**Formation energy, volume per atom and density of crystals that contain indium**

Here are calculated values for 6 crystals that contain indium, covering formation energy, volume per atom and density, obtained with PBEsol using CP2K 2026.2. Unlike the other columns, the mean atomic mass is simply worked out from the formula.

| crystal | structure | mean atomic mass (u) | formation energy (eV/atom) | volume per atom (Å³) | density (g/cm³) |
|---|---|---|---|---|---|
| LiInO2 | I4_1/amd | 38.4 | -1.752 | 11.12 | 5.74 |
| ZnIn2GeO6 | P-6m2 | 46.4 | -1.450 | 12.23 | 6.29 |
| Ga2InN3 | Imm2 | 49.4 | -0.390 | 12.85 | 6.38 |
| Ga2In3P5 | C2 | 63.9 | -0.315 | 23.47 | 4.52 |
| AlIn4As4P | Cm | 81.7 | -0.241 | 26.97 | 5.03 |
| NaLiIn2Te4 | I422 | 96.2 | -0.500 | 29.53 | 5.41 |

Sorting the crystals by mean atomic mass gives exactly the same order as sorting them by volume per atom, without a single exception. The volume per atom is largest for NaLiIn2Te4, at 29.53 Å³, and smallest for LiInO2, at 11.12 Å³.

As with any calculation of this kind, it remains open whether all of these crystals can be made, and some of them exist only on paper.